For this screening we calculated the c-axis phonon-limited electron mobility at 300 K, lattice thermal conductivity at 300 K, estimated Vickers hardness and minimum optical phonon frequency of 6 crystals that contain gallium using PBEsol as implemented in Quantum ESPRESSO 7.5, and the results are collected in the table. Mobilities combine HSE06 bands (VASP) with GGA electron–phonon couplings (Quantum ESPRESSO).

| crystal | c-axis phonon-limited electron mobility at 300 K (cm²/(V s)) | lattice thermal conductivity at 300 K (W/(m K)) | estimated Vickers hardness (GPa) | min. optical phonon at Γ (cm⁻¹) |
|---|---|---|---|---|
| Al2GaN3 (I-4m2) | 604 | 118.62 | 17 | 209.35 |
| AlGa2N3 (I-4m2) | 1240 | 116.67 | 16 | 172.00 |
| Al2GaN3 (P3m1) | 482 | 131.66 | 17 | 145.23 |
| GaAlN2 (R3m) | 1320 | 148.23 | 17 | 175.84 |
| GaAlP2 (P-4m2) | 334 | 46.87 | 7 | 116.99 |
| GaBPN (P3m1) | 1283 | 141.38 | 18 | 155.31 |

- The highest c-axis phonon-limited electron mobility at 300 K belongs to GaAlN2 and the lowest c-axis phonon-limited electron mobility at 300 K to GaAlP2, with 1320 cm²/(V s) and 334 cm²/(V s) respectively.
- There is a general tendency for a higher c-axis phonon-limited electron mobility at 300 K to come with a higher lattice thermal conductivity at 300 K, with some exceptions.
- An exception to this trend shows up with Al2GaN3 (P3m1) and AlGa2N3. Although Al2GaN3 (P3m1) has the higher lattice thermal conductivity at 300 K of the two (131.66 W/(m K) against 116.67 W/(m K)), its c-axis phonon-limited electron mobility at 300 K is lower, at 482 cm²/(V s) against 1240 cm²/(V s).